## Computed mean nearest-neighbour distance and surface energy, films that contain aluminium

For each of 9 films that contain aluminium, the file records the mean nearest-neighbour distance and surface energy as calculated with PET-OMAD-S using UPET 0.3.1.

| crystal | crystal structure | film | mean nearest-neighbour distance (Å) | surface energy (J/m²) |
|---|---|---|---|---|
| AlIn2Sb2As(11-20) | P3m1 | 4.5 Å | 2.61 | 0.4 |
| AlAs(001) | rock salt | 13.3 Å | 2.56 | 0.5 |
| AlGa2In2As5(11-20) | R3m | 6.2 Å | 2.50 | 0.6 |
| AlGa2As3(110) | Cmc2_1 | 11.8 Å | 2.43 | 0.6 |
| AlGa3AsP3(11-20) | R3m | 3.9 Å | 2.31 | 0.7 |
| AlGaTlP3(010) | Imm2 | 8.0 Å | 2.39 | 0.8 |
| ScAlN2(11-20) | R3m | 11.5 Å | 1.92 | 1.4 |
| ScAlInN3(11-20) | P3m1 | 6.2 Å | 2.02 | 2.1 |
| TiNbAlC(11-20) | P-6m2 | 7.6 Å | 2.23 | 2.7 |

There is a broad tendency for a higher surface energy to go with a smaller mean nearest-neighbour distance. The trend does not hold for TiNbAlC(11-20) and ScAlN2(11-20). Although TiNbAlC(11-20) has the higher surface energy of the two (2.7 J/m² versus 1.4 J/m²), its mean nearest-neighbour distance of 2.23 Å is larger than that of ScAlN2(11-20) (1.92 Å). At 2.61 Å, the mean nearest-neighbour distance of AlIn2Sb2As(11-20) is the largest in the table, whereas that of ScAlN2(11-20), at 1.92 Å, is the smallest.